### Density of states near the Fermi level, outward shift of the neighbours, maximum shift of a host atom and maximum atomic spin moment calculated for point defects in crystals that contain iron

For this part of the report, 13 point defects in crystals that contain iron were calculated with PBEsol in the unnamed plane-wave code, and their density of states near the Fermi level, outward shift of the neighbours, maximum shift of a host atom and maximum atomic spin moment are given in the table.

| crystal | crystal structure | defect | DOS within 0.4 eV of the Fermi level (states/eV per atom) | mean outward shift of neighbours (Å) | max. shift of a host atom (Å) | max. spin moment of an atom (μB) |
|---|---|---|---|---|---|---|
| Al3Fe2 | I4/mmm | Al-on-Fe antisite, cell of 25 atoms | 0.61 | 0.1 | 0.15 | 0.0 |
| BaFe2As2 | I4/mmm | Fe vacancy, cell of 24 atoms | 0.80 | -0.1 | 0.16 | 0.5 |
| ZnFe2HgSb4 | P-3m1 | Zn-on-Sb antisite (site 3 of 4), cell of 48 atoms | 0.81 | -0.1 | 0.18 | 1.3 |
| LuFe2 | cubic Laves | Fe vacancy, cell of 23 atoms | 1.05 | 0.1 | 0.10 | 1.7 |
| Mn2Fe2Co | I4mm | Mn vacancy (next to 8 Fe), cell of 24 atoms | 1.27 | -0.1 | 0.07 | 2.5 |
| Fe6PdPt | P4/mmm | Pt-on-Pd antisite, cell of 32 atoms | 1.16 | 0.0 | 0.01 | 2.7 |
| FeSb2 | I4/mcm | Fe-on-Sb antisite, cell of 24 atoms | 0.84 | -0.1 | 0.22 | 2.9 |
| FeNi4Pd2Pt | P4mm | Pd vacancy, cell of 31 atoms | 1.24 | -0.1 | 0.14 | 3.0 |
| Sr2Fe2Se2OF2 | I4/mmm | Sr vacancy, cell of 35 atoms | 0.57 | 0.2 | 0.27 | 3.1 |
| FePd3 | Cu3Au type | Fe vacancy, cell of 31 atoms | 0.95 | 0.0 | 0.00 | 3.3 |
| MnFeNiPt | P4mm | Ni vacancy, cell of 31 atoms | 0.92 | 0.0 | 0.10 | 3.4 |
| InFe3O6 | R3 | Fe-on-In antisite, cell of 40 atoms | 0.70 | -0.1 | 0.16 | 3.5 |
| LuScFe4O8 | C2/m | Fe vacancy (site 1 of 2), cell of 27 atoms | 0.51 | 0.2 | 0.39 | 3.5 |

Crystals with a larger maximum shift of a host atom tended to have a lower density of states near the Fermi level. An exception to this was the Fe-on-Sb antisite in FeSb2: its maximum shift of a host atom (0.22 Å) was larger than that of the Al-on-Fe antisite in Al3Fe2 (0.15 Å), but its density of states near the Fermi level (0.84 states/eV per atom) was higher than that of the Al-on-Fe antisite in Al3Fe2 (0.61 states/eV per atom). The Fe vacancy in LuScFe4O8 had the largest maximum shift of a host atom of all the crystals, 0.39 Å, whereas the maximum shift of a host atom of the Fe vacancy in FePd3 was the smallest, 0.00 Å.